Below you will find 8 crystals of space group P-6m2, together with their densities of states near the Fermi level. These numbers were calculated using Quantum ESPRESSO and PBE. Before these calculations, the crystal structures were relaxed with a different method, PBEsol. The mean atomic mass in the table is not a result of the calculations. It follows directly from the chemical formula.

\begin{tabular}{lrr}
\hline
crystal & DOS within 0.2 eV of the Fermi level (states/eV per atom) & mean atomic mass (u) \\
\hline
Au2SnBi & 0.42 & 180.41 \\
CoRe6Mo & 0.84 & 159.02 \\
RhRu3 & 0.82 & 101.53 \\
Ta4NbC5 & 0.79 & 87.68 \\
Cu6RhIr & 0.89 & 84.55 \\
InCu4Ag & 0.31 & 79.48 \\
Zr2PbO3 & 0.55 & 72.94 \\
Ti7V & 1.33 & 48.25 \\
\hline
\end{tabular}

The density of states near the Fermi level ranges from 0.31 states/eV per atom for InCu4Ag up to 1.33 states/eV per atom for Ti7V. In this table, the mean atomic mass and the density of states near the Fermi level show no clear relation to each other.